**Calculated mean nearest-neighbour distance and effective electron mass of single layers**

Each row gives the mean nearest-neighbour distance and effective electron mass of one of 7 single layers, as calculated with rSCAN in GPAW 26.7.0.

```
crystal     mean nearest-neighbour distance (Å)  electron mass (mₑ)
Mo3Te3SeS2                                2.531               0.602
Mo3Te3Se2S                                2.542               0.586
CdSnSe2                                   2.624               0.318
CdCl2                                     2.644               0.466
BiIO                                      2.692               0.195
CdBr2                                     2.792               0.380
PbI2                                      3.258               0.282
```

Effective electron mass ranges from 0.195 mₑ for BiIO to 0.602 mₑ for Mo3Te3SeS2. Crystals with a larger effective electron mass mostly have a smaller mean nearest-neighbour distance. CdCl2 and CdSnSe2 do not fit. The effective electron mass is larger for CdCl2 (0.466 mₑ against 0.318 mₑ), while the mean nearest-neighbour distance of CdCl2 is larger (2.644 Å against 2.624 Å).